Aluminium vacancies: outward shift of the neighbours and maximum shift of a host atom

In this example we look at 9 aluminium vacancies. For each of them the table gives the outward shift of the neighbours and maximum shift of a host atom, all calculated with EAM using LAMMPS.

| crystal | crystal structure | defect | mean outward shift of neighbours (Å) | max. shift of a host atom (Å) |
|---|---|---|---|---|
| TiAl | WC type | Al vacancy, cell of 35 atoms | -0.01 | 0.03 |
| Al5Co4Ni | P4/m | Al vacancy (8-fold site), cell of 29 atoms | -0.05 | 0.05 |
| AlCu | P-1 | Al vacancy (next to 3 Al and 8 Cu), cell of 29 atoms | -0.15 | 0.65 |
| Al2Cu | Cmcm | Al vacancy (next to 6 Al and 6 Cu), cell of 35 atoms | -0.05 | 0.25 |
| Al7Cu | C2/m | Al vacancy (site 4 of 4), cell of 23 atoms | -0.05 | 0.24 |
| Al3Ni | Cmmm | Al vacancy (next to 8 Al and 4 Ni), cell of 47 atoms | -0.13 | 1.33 |
| Al5Ag2 | R-3m | Al vacancy (site 1 of 3), cell of 27 atoms | -0.05 | 0.11 |
| MgAl3 | Cmmm | Al vacancy (next to 8 Al and 4 Mg), cell of 31 atoms | -0.04 | 0.09 |
| Al6Ag | C2/m | Al vacancy (next to 1 Ag and 11 Al), cell of 27 atoms | -0.07 | 0.10 |

The outward shift of the neighbours and the maximum shift of a host atom generally move in opposite directions here: where the outward shift of the neighbours is larger, the maximum shift of a host atom is usually smaller. The comparison of the Al vacancy in Al2Cu with the Al vacancy in Al6Ag goes against the trend. Although the Al vacancy in Al2Cu has the larger outward shift of the neighbours of the two, -0.05 Å rather than -0.07 Å, its maximum shift of a host atom is larger: 0.25 Å against 0.10 Å. Of all the crystals listed, the Al vacancy in Al3Ni has the largest maximum shift of a host atom (1.33 Å) and the Al vacancy in TiAl the smallest (0.03 Å).